Calculated formation energy and mean nearest-neighbour distance for crystals that contain caesium

Here you find calculated formation energy and mean nearest-neighbour distance for 11 crystals that contain caesium. The method is PET-OMAD-S, and the program is UPET.

```
crystal,formation energy (eV/atom),mean nearest-neighbour distance (Å)
CsMg2TlCl6 (P-6m2),-1.775,2.69
Cs3AuSe (P6_3/mmc),-0.521,3.48
Cs5NaSe3 (P-62m),-0.969,3.22
Cs2AgBiCl6 (Fm-3m),-1.385,2.88
Cs2SnCl6 (Fm-3m),-1.589,2.72
Cs4Sb3Br3 (Cm),-1.014,3.23
CsSnI2Br (P4/mmm),-1.162,3.21
Cs2SnPbBr5Cl (Amm2),-1.388,3.04
CsK3I4 (Pm-3m),-1.584,3.61
CsKScAgCl6 (F-43m),-1.804,2.72
CsKAgBiI5Br (Imm2),-0.987,3.08
```

Compare the formation energy and mean nearest-neighbour distance columns. Mostly, where the formation energy is higher, the mean nearest-neighbour distance is larger too. Not all crystals follow it. CsKAgBiI5Br has a higher formation energy than CsK3I4, -0.987 eV/atom versus -1.584 eV/atom. Its mean nearest-neighbour distance, however, is smaller: 3.08 Å versus 3.61 Å. Of all crystals in the table, CsK3I4 has the largest mean nearest-neighbour distance (3.61 Å). CsMg2TlCl6 has the smallest mean nearest-neighbour distance (2.69 Å).